## Films that contain oxygen: surface energy and mean nearest-neighbour distance

This table contains surface energy and mean nearest-neighbour distance of 18 films that contain oxygen. The values come from PET-MAD-S 1.6 calculations run in UPET 0.3.1.

```
crystal,crystal structure,film,surface energy (J/m²),mean nearest-neighbour distance (Å)
NaNO2(110),Imm2,14.8 Å,0.173,1.540
Ba4P2O(110),Cmce,13.0 Å,0.625,2.815
Lu4S5O(100),C2,14.7 Å,0.736,2.406
LuVO4(001),I4_1/a,5.5 Å,0.796,1.793
NiO2(110),I4/m,6.7 Å,0.876,1.834
MgAlGaO4(11-20),R3m,4.7 Å,1.023,1.819
SrCuO2(001),Cmcm,5.9 Å,1.070,2.012
SrW2O6(010),C2/m,4.4 Å,1.075,1.885
Ga2O3(0001),R-3c,6.8 Å,1.135,1.861
SnSiO4(010),Cmmm,6.5 Å,1.167,1.844
HfTiW2O8(010),Cmmm,10.3 Å,1.238,1.953
ScAl2GaO6(10-10),P-3m1,8.2 Å,1.307,1.852
MgZnO2(010),Cm,5.0 Å,1.400,1.898
CaO(110),rock salt,3.4 Å,1.406,2.158
NbWO4(100),Cmmm,14.0 Å,1.828,1.965
LiAlO2(001),P4_12_12,9.4 Å,1.829,1.760
ZrHfO4(010),P2_1/m,5.4 Å,1.932,2.065
CoPtO2(11-20),R-3m,4.3 Å,2.191,1.877
```

In this table, mean nearest-neighbour distance and surface energy appear unrelated. The surface energy ranges from 0.173 J/m² for NaNO2(110) to 2.191 J/m² for CoPtO2(11-20). SrW2O6(010) and CoPtO2(11-20) are nearly matched in mean nearest-neighbour distance, at 1.885 Å and 1.877 Å. Their surface energy values, 1.075 J/m² and 2.191 J/m², are not.